This table covers 10 crystals that contain barium. The columns give Fermi velocities, calculated with LDA using VASP. The formula of each crystal fixes its mean atomic mass. The calculations play no part in it.

```
crystal  structure  mean atomic mass (u)  mean Fermi velocity (×10⁵ m/s)
BaAs2       P6/mmm                 95.72                           4.647
BaSn          Cmcm                128.02                           3.181
BaSi2        P-3m1                 64.50                           5.875
BaSb2       P6/mmm                126.95                           5.469
BaHfPt2       Amm2                176.50                           3.145
BaAu2       P6/mmm                177.09                           6.497
BaGe     NiAs type                104.98                           4.244
BaC2        P6/mmm                 53.78                           9.071
BaSiCO        P3m1                 48.36                           2.368
BaSi2       P6/mmm                 64.50                           5.537
```

No clear pattern links the Fermi velocity to the mean atomic mass in this set. The highest Fermi velocity belongs to BaC2. The lowest belongs to BaSiCO. BaSb2 and BaSi2 (P6/mmm) have nearly the same Fermi velocity, 5.469 ×10⁵ m/s and 5.537 ×10⁵ m/s. Their mean atomic mass differs clearly: 126.95 u against 64.50 u.